We start with a table of 9 films with (11-20) faces. Its columns show the density of states near the Fermi level and work function, each calculated with CP2K at the rev-vdW-DF2 level. The crystal structures used here had already been relaxed with r2SCAN, which is a different method.

```
crystal         crystal structure    film  DOS within 0.2 eV of the Fermi level (states/eV per atom)  work function (eV)
MoB2(11-20)                P6/mmm   4.5 Å                                                       0.59               5.398
Si3Ge2C(11-20)               P3m1   5.5 Å                                                       0.39               4.934
WMoN2(11-20)                P-6m2   8.5 Å                                                       0.50               4.687
TaNbCN(11-20)                P3m1   8.9 Å                                                       0.55               4.500
Nb2PC(11-20)             P6_3/mmc   6.5 Å                                                       0.58               4.465
LaHg2(11-20)               P6/mmm  10.0 Å                                                       0.90               4.031
LaAlSi2(11-20)              P-3m1   4.2 Å                                                       0.59               3.952
TaNbC(11-20)                 P3m1   4.7 Å                                                       0.88               3.774
Hf3N2(11-20)                 R-3m   8.0 Å                                                       0.60               3.422
```

As a rule, crystals with a larger work function have a lower density of states near the Fermi level, though there are exceptions. Compared with TaNbCN(11-20), MoB2(11-20) has the larger work function (5.398 eV against 4.500 eV), yet its density of states near the Fermi level of 0.59 states/eV per atom is higher than the 0.55 states/eV per atom of TaNbCN(11-20). The highest density of states near the Fermi level in this table is that of LaHg2(11-20), 0.90 states/eV per atom, while the lowest is that of Si3Ge2C(11-20), 0.39 states/eV per atom. LaHg2(11-20) and LaAlSi2(11-20) have nearly the same work function (4.031 eV and 3.952 eV), but their density of states near the Fermi level differs clearly: 0.90 states/eV per atom against 0.59 states/eV per atom.